For 14 crystals of the NiAs type, the lattice parameter c and mean nearest-neighbour distance listed here come from calculations with LDA, carried out in VASP. The mean atomic mass listed in the table is not a result of the calculations. It follows directly from the chemical formula.

<table>
<tr><th>crystal</th><th>mean atomic mass (u)</th><th>c (Å)</th><th>mean nearest-neighbour distance (Å)</th></tr>
<tr><td>BN</td><td>12</td><td>3.98</td><td>1.7382</td></tr>
<tr><td>MoC</td><td>54</td><td>5.66</td><td>2.1826</td></tr>
<tr><td>NiS</td><td>45</td><td>5.02</td><td>2.3227</td></tr>
<tr><td>VP</td><td>41</td><td>6.21</td><td>2.3556</td></tr>
<tr><td>BeSe</td><td>44</td><td>5.47</td><td>2.4215</td></tr>
<tr><td>NiSe</td><td>69</td><td>5.05</td><td>2.4446</td></tr>
<tr><td>MoAs</td><td>85</td><td>6.67</td><td>2.5276</td></tr>
<tr><td>AlAs</td><td>51</td><td>5.93</td><td>2.6088</td></tr>
<tr><td>NbAs</td><td>84</td><td>6.95</td><td>2.6145</td></tr>
<tr><td>BaO</td><td>77</td><td>6.48</td><td>2.6830</td></tr>
<tr><td>MnBi</td><td>132</td><td>5.49</td><td>2.7510</td></tr>
<tr><td>AgPt</td><td>151</td><td>9.32</td><td>2.7533</td></tr>
<tr><td>AlSn</td><td>73</td><td>5.48</td><td>2.8120</td></tr>
<tr><td>AlI</td><td>77</td><td>8.58</td><td>3.1820</td></tr>
</table>

In most cases, the crystals with the larger lattice parameter c are also the ones with the higher mean atomic mass. The comparison between VP and NiSe breaks the pattern. The lattice parameter c is 6.21 Å for VP and 5.05 Å for NiSe, but the mean atomic mass of VP, 41 u, is lower than the 69 u found for NiSe. Another counterexample comes from BaO and MnBi. Although BaO has a larger lattice parameter c (6.48 Å versus 5.49 Å), its mean atomic mass is lower than that of MnBi, at 77 u against 132 u.